# Summary of computed volume per atom and shortest interatomic distance for crystals with the zinc-blende structure that contain arsenic

For 6 crystals with the zinc-blende structure that contain arsenic, the volume per atom and shortest interatomic distance were calculated with PBEsol using the unnamed code. The results are given in the table below. The mean atomic mass was not calculated but followed directly from the formula of each crystal.

```
crystal  mean atomic mass (u)  volume per atom (Å³)  shortest distance (Å)
BAs                        43                 13.55                  2.065
GaAs                       72                 22.65                  2.450
AlAs                       51                 22.84                  2.457
ScAs                       60                 27.53                  2.615
InAs                       95                 28.20                  2.636
YAs                        82                 32.63                  2.767
```

For every pair of crystals, the one with the larger value of volume per atom also had the larger value of shortest interatomic distance, so both rankings coincided. With 2.767 Å, YAs showed the largest shortest interatomic distance of all entries. At the other end, the shortest interatomic distance of BAs was 2.065 Å. In the series BAs 2.065 Å, AlAs 2.457 Å, GaAs 2.450 Å, InAs 2.636 Å, where only one element changed down a group, the shortest interatomic distance did not change monotonically.